For this exercise I calculated the minimum direct gap, effective hole mass and effective electron mass of 8 crystals that contain cadmium with PBEsol, running CP2K, and collected the results in the table below. The crystal structures come from an earlier relaxation with PBE. The formula alone fixes the mean atomic mass, so this column does not depend on the calculations.

```
crystal      structure  minimum direct gap (eV)  hole mass (mₑ)  electron mass (mₑ)  mean atomic mass (u)
ZnCd3Te2Se2       Cmm2                      0.3           0.102               0.039                   102
Cd6Te5Se          P31m                      0.4           0.122               0.040                   116
MgZn3Cd2O6          R3                      0.5           0.323               0.106                    45
Zn4CdSeS4          R3m                      0.5           0.345               0.113                    58
Zn4CdS5          I-4m2                      1.5           0.326               0.142                    53
ZnCdSn2O4         P4mm                      1.0           0.499               0.238                    60
Cs2CdSnI6         P4/m                      1.4           0.305               0.364                   126
ZnCdCo4O8        F-43m                      0.5           3.775               0.997                    39
```

Crystals with a larger effective electron mass mostly have a larger effective hole mass as well. There are exceptions, such as Cs2CdSnI6 and Zn4CdSeS4: Cs2CdSnI6 has the larger effective electron mass (0.364 mₑ against 0.113 mₑ), yet its effective hole mass is smaller (0.305 mₑ against 0.345 mₑ). The effective hole mass ranges from 0.102 mₑ for ZnCd3Te2Se2 up to 3.775 mₑ for ZnCdCo4O8.